Below are 18 crystals of space group Ama2 that contain oxygen. Their band gap on the k-point mesh and maximum atomic spin moment were calculated using r2SCAN as implemented in VASP. The geometries used here come from an earlier relaxation with PBE+U. Zero stands for any gap under 0.1 eV. The mean atomic mass column is derived from the formula and is not a result of the runs.

| crystal | mean atomic mass (u) | gap on the k-point mesh (eV) | max. spin moment of an atom (μB) |
|---|---|---|---|
| Na2Mn2Si2O7 | 24.92 | 2.7 | 4.49 |
| Na2Co2Si2O7 | 25.54 | 2.0 | 2.64 |
| Na2Ni2Si2O7 | 25.50 | 1.8 | 1.70 |
| Tl2Ni2Si2O7 | 53.41 | 1.8 | 1.71 |
| K2Co2Ge2O7 | 34.87 | 1.7 | 2.63 |
| Ba3TiFe2O8 | 49.97 | 1.5 | 3.95 |
| Mn2Ag2Si2O7 | 37.98 | 1.3 | 4.49 |
| Mn2BiSb3O8 | 58.01 | 1.2 | 4.51 |
| Co2Ag2Si2O7 | 38.60 | 1.1 | 2.64 |
| V3Fe2PbO8 | 42.84 | 0.5 | 3.68 |
| KMnAgO2 | 46.78 | 0.3 | 4.28 |
| CrNi2BiO6 | 47.44 | 0.2 | 1.63 |
| V2MnIn3O9 | 43.02 | 0.2 | 4.41 |
| V3MnO4F4 | 28.98 | 0.1 | 4.08 |
| VAuO2 | 69.98 | 0.0 | 1.84 |
| Fe2PbSb3O8 | 58.01 | 0.0 | 4.01 |
| MnAg4O3 | 66.80 | 0.0 | 4.35 |
| Cr2PbO4 | 53.60 | 0.0 | 2.91 |

In most cases a crystal with a larger band gap on the k-point mesh has a lower mean atomic mass. One exception is Tl2Ni2Si2O7, whose band gap on the k-point mesh of 1.8 eV is larger than the 0.1 eV of V3MnO4F4, whilst its mean atomic mass, 53.41 u, is higher than 28.98 u.